# Single layers: minimum direct gap and mean nearest-neighbour distance

The 10 single layers in the following table were each treated with r2SCAN in VASP, and the table shows the calculated minimum direct gap and mean nearest-neighbour distance.

```
crystal      minimum direct gap (eV)  mean nearest-neighbour distance (Å)
Na2IBr                          4.80                                2.914
ScAlCl6                         4.37                                2.352
MgSn3O4                         3.11                                2.088
In2BrCl                         2.86                                2.870
PtAsF                           2.36                                2.339
Cu2IBr                          2.04                                2.508
Al6Te3SeS2                      2.01                                2.452
CrMoO6                          1.56                                1.702
Hf2SeS3                         1.40                                2.559
Sc5BiTe7Se2                     1.03                                2.830
```

For this set of crystals, the mean nearest-neighbour distance neither rises nor falls consistently with the minimum direct gap. Of the crystals in the table, Na2IBr has the largest mean nearest-neighbour distance (2.914 Å) and CrMoO6 the smallest mean nearest-neighbour distance (1.702 Å).